The table lists the calculated bulk moduli of 11 crystals of three elements, obtained with PBEsol in the unnamed code. The mean atomic mass is not computed but derived from the chemical formula.

```
crystal	structure	bulk modulus (GPa)	mean atomic mass (u)
SrMgF4	Cmc2_1	67	31.3
ZrSiO	P4/nmm	186	45.1
Ca3SnH2	Cmcm	38	40.2
WAlB	Cmcm	238	73.9
ZrSiTe	P4/nmm	52	82.3
ZnSnP2	I-42d	73	61.5
SrRuO3	Pm-3m	181	47.3
V2InC	P6_3/mmc	171	57.2
MgZnO2	P3m1	130	30.4
HgCr2O4	spinel	178	52.7
PbSnS2	Cc	42	97.5
```

No clear relation between mean atomic mass and bulk modulus appears in these data.